### The outward shift of the neighbours and maximum shift of a host atom of point defects in crystals that contain selenium

For 18 point defects in crystals that contain selenium, the outward shift of the neighbours and maximum shift of a host atom were calculated with PBEsol using GPAW 26.7.0, and the results are given in the following table.

```
crystal     crystal structure                                                                        defect  mean outward shift of neighbours (Å)  max. shift of a host atom (Å)
Zn2Cd4Se5S               P3m1                                    Cd vacancy (site 3 of 4), cell of 35 atoms                                -0.258                          0.290
GeSn2Se4S2                  –             Ge-on-Sn antisite (next to 3 S and 3 Se), sheet, cell of 27 atoms                                -0.117                          0.143
GeSn2Te2Se               P3m1                                           Ge-on-Se antisite, cell of 24 atoms                                -0.116                          0.161
WTeSe                       –                                           Se vacancy, sheet, cell of 35 atoms                                -0.073                          0.184
Sn3Se2S4                    –             Se-on-Sn antisite (next to 5 S and 1 Se), sheet, cell of 27 atoms                                -0.036                          0.043
Ga2SeS                      –                                     S-on-Se antisite, sheet, cell of 32 atoms                                -0.026                          0.037
WSe2                        –                                            W vacancy, sheet, cell of 35 atoms                                -0.022                          0.047
PdSeS                  P2_1/c                                                   S vacancy, cell of 23 atoms                                -0.013                          0.489
Mo3Se2S4                    –                       S-on-Se antisite (site 2 of 2), sheet, cell of 27 atoms                                -0.007                          0.039
PdSe2                    Pa-3                                                  Se vacancy, cell of 23 atoms                                -0.006                          0.213
HgCdSe2                 P-4m2                                           Hg-on-Cd antisite, cell of 32 atoms                                 0.025                          0.025
ZrHf2TeSe5                  –                      Te-on-Se antisite (site 3 of 5), sheet, cell of 27 atoms                                 0.027                          0.040
Sn3Se2S                 P-3m1                                            Sn-on-S antisite, cell of 24 atoms                                 0.038                          0.102
Zn2TeSe                   R3m                                           Zn-on-Se antisite, cell of 28 atoms                                 0.039                          0.120
Ge4Te2SeS                  Pm  Te-on-Se antisite, −1.5% biaxial strain in the (010) plane, cell of 32 atoms                                 0.077                          0.147
Cd3Te2Se                   Pm                             Te-on-Se antisite (site 2 of 2), cell of 24 atoms                                 0.115                          0.130
MgScSe2I                I-4m2                                                   I vacancy, cell of 24 atoms                                 0.212                          0.217
Mn2SeS                   R-3m                                           Se-on-Mn antisite, cell of 28 atoms                                 0.579                          0.712
```

Of the crystals in the table, the Se-on-Mn antisite in Mn2SeS had the largest maximum shift of a host atom, at 0.712 Å, and the Hg-on-Cd antisite in HgCdSe2 the smallest, at 0.025 Å. Within this table, the maximum shift of a host atom showed no consistent dependence on the outward shift of the neighbours.